### Minimum direct gap and longitudinal speed of sound of crystals with the half-Heusler structure

We collect here the minimum direct gap and longitudinal speed of sound of 6 crystals with the half-Heusler structure. AM05 calculations in VASP provide every value.

```json
[
  {"crystal": "TiPdGe", "minimum direct gap (eV)": 1.52, "longitudinal speed of sound (km/s)": 5.5},
  {"crystal": "ZrPdGe", "minimum direct gap (eV)": 1.24, "longitudinal speed of sound (km/s)": 5.3},
  {"crystal": "HfPdGe", "minimum direct gap (eV)": 1.50, "longitudinal speed of sound (km/s)": 4.7},
  {"crystal": "ThNiSn", "minimum direct gap (eV)": 0.26, "longitudinal speed of sound (km/s)": 4.2},
  {"crystal": "ThPdSn", "minimum direct gap (eV)": 0.44, "longitudinal speed of sound (km/s)": 4.1},
  {"crystal": "ThPtSn", "minimum direct gap (eV)": 0.83, "longitudinal speed of sound (km/s)": 3.9}
]
```

The table shows a tendency for the minimum direct gap to increase along with the longitudinal speed of sound. One exception involves ThNiSn and ThPtSn. Although ThNiSn has the higher longitudinal speed of sound, with 4.2 km/s against 3.9 km/s, its minimum direct gap of 0.26 eV is smaller than that of ThPtSn, 0.83 eV. The longitudinal speed of sound drops step by step as one element descends its group: TiPdGe 5.5 km/s, ZrPdGe 5.3 km/s, HfPdGe 4.7 km/s.